The band gap and formation energy given here for 6 crystals of space group P2 that contain arsenic were obtained by calculation, with PBE as the method and VASP as the code. While the other values are calculated, the mean atomic mass is simply obtained from the chemical formula.

```
crystal	band gap (eV)	mean atomic mass (u)	formation energy (eV/atom)
AlGa5SbAs5	0.175	72.7	-0.324
AlGaIn2As2N2	0.000	63.0	-0.095
Al2Ga2SbAs2P	0.411	62.0	-0.338
Ta4Sb3AsO16	2.980	59.2	-2.228
Ta4SbAs3O16	2.872	55.3	-2.166
Al2Ga2AsPN2	0.000	40.9	-0.399
```

Across the table, crystals with a higher formation energy mostly have a smaller band gap, although the link is not strict. Not every pair fits the tendency. The formation energy of AlGa5SbAs5 (-0.324 eV/atom) is higher than that of Al2Ga2AsPN2 (-0.399 eV/atom), but the band gap of AlGa5SbAs5, 0.175 eV, is larger than the 0.000 eV found for Al2Ga2AsPN2.

As is common for PBE, the calculated band gaps are typically smaller than measured band gaps.